### Crystals of space group R-3m: elastic constant C11 and shear modulus

The table holds calculated elastic constant C11 and shear modulus. It covers 15 crystals of space group R-3m. The method is SevenNet-l3i5, and the program is SevenNet 0.13.0.

| crystal | C11 (GPa) | shear modulus (GPa) |
|---|---|---|
| Hf4TiC5 | 475.3 | 174.6 |
| Hf4TiN5 | 402.3 | 118.0 |
| Hf3Ge3N8 | 332.3 | 103.2 |
| Nb3N2 | 281.0 | 66.5 |
| Hf2Sn3O10 | 310.0 | 56.0 |
| AlGa3Ag4O8 | 221.2 | 46.0 |
| Nb2CoNiSi2 | 229.4 | 44.1 |
| SrHfP2 | 138.8 | 43.1 |
| ZnCd4O5 | 176.1 | 37.7 |
| YAgO2 | 155.0 | 28.6 |
| MnNiTe2 | 143.8 | 28.6 |
| CaCN2 | 99.9 | 23.0 |
| Al4NiRu | 115.6 | 18.6 |
| GeSb2Te2Se2 | 66.7 | 12.3 |
| AlAgTe2 | 79.9 | 8.3 |

The elastic constant C11 ranges from 66.7 GPa for GeSb2Te2Se2 to 475.3 GPa for Hf4TiC5. The elastic constants C11 mostly follow the shear moduli. A crystal with a higher shear modulus usually has a higher elastic constant C11. SrHfP2 and YAgO2 are one exception to this. The shear modulus of SrHfP2 is higher (43.1 GPa against 28.6 GPa). Its elastic constant C11 is lower (138.8 GPa against 155.0 GPa). The mean elastic constant C11 is 331.7 GPa for the 5 crystals that contain hafnium. For the remaining crystals it is 156.9 GPa.